# Crystals of space group P-3m1: density and mean nearest-neighbour distance

For 15 crystals of space group P-3m1, the density and mean nearest-neighbour distance given here were calculated with PBE, using VASP 6.6.1. Unlike the other columns, the mean atomic mass is obtained from the formula alone and not from the calculations. As a rule, PBE yields slightly larger volumes than measured, and the densities come out slightly too low as a result.

| crystal | density (g/cm³) | mean atomic mass (u) | mean nearest-neighbour distance (Å) |
|---|---|---|---|
| Cs2MnCoI6 | 4.6 | 114.11 | 3.0887 |
| CuAu3Sn4 | 10.4 | 141.16 | 2.7627 |
| Ba3Nb2ZnO9 | 6.4 | 53.81 | 2.1776 |
| Y2AlN3 | 5.4 | 41.14 | 2.3020 |
| Ba2ZrHfS6 | 4.7 | 73.67 | 2.7297 |
| CaMg2Bi2 | 5.5 | 101.33 | 3.0299 |
| SrMgNb2Pb2O9 | 7.1 | 57.08 | 2.1332 |
| VCo2Si6 | 4.5 | 37.48 | 2.3184 |
| Hf4CS2N | 11.4 | 100.51 | 2.3656 |
| GeSnSb2 | 6.6 | 108.72 | 2.9783 |
| Hf3Nb3Al2C4 | 8.8 | 76.35 | 2.3348 |
| Sr3HfTi2O9 | 5.9 | 45.41 | 2.1390 |
| VMoC2 | 7.1 | 42.73 | 2.1443 |
| Al3Co2Rh | 6.8 | 50.29 | 2.4808 |
| BaMg2Bi2 | 5.7 | 120.78 | 3.1053 |

The mean nearest-neighbour distance ranges from 2.1332 Å for SrMgNb2Pb2O9 to 3.1053 Å for BaMg2Bi2. A tendency can be seen for the mean nearest-neighbour distance to be larger in those crystals whose mean atomic mass is higher. SrMgNb2Pb2O9 and VCo2Si6 illustrate that the relation is not strict: SrMgNb2Pb2O9 has the higher mean atomic mass of the two (57.08 u against 37.48 u), yet the smaller mean nearest-neighbour distance (2.1332 Å against 2.3184 Å). Although the mean atomic mass of CaMg2Bi2 (101.33 u) is close to that of Hf4CS2N (100.51 u), their mean nearest-neighbour distance values, 3.0299 Å and 2.3656 Å, are distinctly different.